Crystals of two elements compared by Fermi velocity and volume per atom

We report here the Fermi velocity and volume per atom of 10 crystals of two elements. Each value comes from a rev-vdW-DF2 calculation run in CP2K 2026.2.

```
crystal	mean Fermi velocity (×10⁵ m/s)	volume per atom (Å³)
AlAg (I4_1/amd)	10.528	17.0
ZrRu (CsCl type)	6.805	17.4
ScSb (rock salt)	6.555	25.5
PdTe2 (CdI2 type)	6.548	25.8
WS2 (CdI2 type)	4.479	17.8
AlIr (CsCl type)	4.461	13.6
WN (I4/mmm)	3.834	11.8
NiRu3 (Pmm2)	3.495	13.0
NbO2 (R-3m)	2.710	11.9
WO2 (fluorite)	2.040	9.8
```

The largest volume per atom in the table belongs to PdTe2, at 25.8 Å³, and the smallest to WO2, at 9.8 Å³. When the crystals are compared pairwise, the one with the larger volume per atom mostly has the higher Fermi velocity too. Not every pair follows the rule. For PdTe2 the volume per atom is 25.8 Å³ and for AlAg it is 17.0 Å³, yet the Fermi velocity of PdTe2 (6.548 ×10⁵ m/s) is lower than that of AlAg (10.528 ×10⁵ m/s).